For this comparison I took 11 crystals of space group Cc and calculated their density and volume per atom with PET-OMAD-S, using UPET 0.3.1.

\begin{tabular}{lrr}
\hline
crystal & density (g/cm³) & volume per atom (Å³) \\
\hline
Si2PbN4 & 6.389 & 11.859 \\
YAlGaN3 & 4.952 & 12.722 \\
SiO2 & 2.154 & 15.440 \\
GaCuSeS & 5.124 & 19.794 \\
MgZnSeS & 3.710 & 22.459 \\
SiS2 & 2.226 & 22.932 \\
Ga2Se3 & 5.139 & 24.324 \\
GeSeS & 4.048 & 25.115 \\
SiSe2 & 3.844 & 26.790 \\
AlIn3As4 & 5.197 & 26.802 \\
MgAg2SnTe3S & 5.367 & 29.918 \\
\hline
\end{tabular}

Knowing the volume per atom of a crystal in this table does not help much in guessing its density. The rule I rely on here is simple. Divide the mean atomic mass, in u, by the volume per atom, in Å³, and multiply by 1.6605 to get the density in g/cm³. The largest volume per atom in the table belongs to MgAg2SnTe3S, at 29.918 Å³, and the smallest to Si2PbN4, at 11.859 Å³.